**Computed minimum direct gap, mean nearest-neighbour distance and maximum zone-centre phonon frequency without LO shift of selected crystals that contain thallium**

Listed below are the calculated minimum direct gap, mean nearest-neighbour distance and maximum zone-centre phonon frequency without LO shift of 9 crystals that contain thallium. The calculations were done with r2SCAN in VASP 6.6.1.

\begin{tabular}{lrrr}
\hline
crystal & minimum direct gap (eV) & mean nearest-neighbour distance (Å) & max. phonon at Γ, no LO shift (cm⁻¹) \\
\hline
TlI (CsCl type) & 2.48 & 3.68 & 29 \\
TlBr (CsCl type) & 2.33 & 3.46 & 33 \\
TlBr (rock salt) & 2.51 & 3.34 & 57 \\
TlS (I4/mcm) & 1.32 & 2.83 & 299 \\
TlF (rock salt) & 2.36 & 2.78 & 63 \\
TlAgS (Pnma) & 0.63 & 2.72 & 266 \\
InTlS2 (I4/mcm) & 1.24 & 2.71 & 337 \\
CaTlF3 (cubic perovskite) & 4.94 & 2.41 & 440 \\
KTl2AsO4 (I-42m) & 1.30 & 2.09 & 783 \\
\hline
\end{tabular}

The maximum zone-centre phonon frequency without LO shift is highest for KTl2AsO4 (783 cm⁻¹) and lowest for TlI (29 cm⁻¹). In most cases, a higher maximum zone-centre phonon frequency without LO shift goes together with a smaller mean nearest-neighbour distance. TlS is an exception to this trend: its maximum zone-centre phonon frequency without LO shift is higher than that of TlF (299 cm⁻¹ against 63 cm⁻¹), yet its mean nearest-neighbour distance is larger (2.83 Å against 2.78 Å).